Table of maximum shift of a host atom and defect formation energy for cobalt interstitials

Here we list maximum shift of a host atom and defect formation energy for 12 cobalt interstitials. The calculations used MACE-MPA-0 and were run in MACE.

| crystal | crystal structure | defect | max. shift of a host atom (Å) | defect formation energy (eV) |
|---|---|---|---|---|
| CoNi3Si8 | Pmmm | Co interstitial, cell of 25 atoms | 2.6 | -0.160 |
| Co9Ge4B2 | I-42m | Co interstitial, cell of 31 atoms | 0.3 | 0.595 |
| CoPtSiGe | Pm | Co interstitial, cell of 33 atoms | 0.3 | 0.966 |
| Co2NiS4 | spinel | Co interstitial, cell of 29 atoms | 0.3 | 0.552 |
| CoNi2S4 | spinel | Co interstitial, cell of 29 atoms | 0.3 | 0.021 |
| ZnCo2S4 | spinel | Co interstitial, cell of 29 atoms | 0.2 | 0.950 |
| CoWSi4 | P4/mmm | Co interstitial, cell of 25 atoms | 0.1 | -0.314 |
| Ti3Co20B6 | Fm-3m | Co interstitial, cell of 30 atoms | 0.1 | 2.488 |
| SiC | P6_3mc | Co interstitial, cell of 73 atoms | 0.1 | 4.183 |
| Co3NiSi8 | I4/mmm | Co interstitial, cell of 25 atoms | 0.1 | 0.219 |
| CoNiSi4 | R-3m | Co interstitial, cell of 25 atoms | 0.1 | 0.369 |
| CoNi2RuSi8 | P4/mmm | Co interstitial, cell of 25 atoms | 0.1 | -0.176 |

Among these crystals, the defect formation energy of the Co interstitial in SiC is highest, at 4.183 eV. The defect formation energy of the Co interstitial in CoWSi4 is lowest, at -0.314 eV. The maximum shift of a host atom does not follow the defect formation energy in any clear way in these data. 6 crystals in the table contain nickel. Their mean defect formation energy is 0.138 eV, against 1.478 eV for the rest.

Each defect is neutral. The reference for added or removed atoms is the pure element.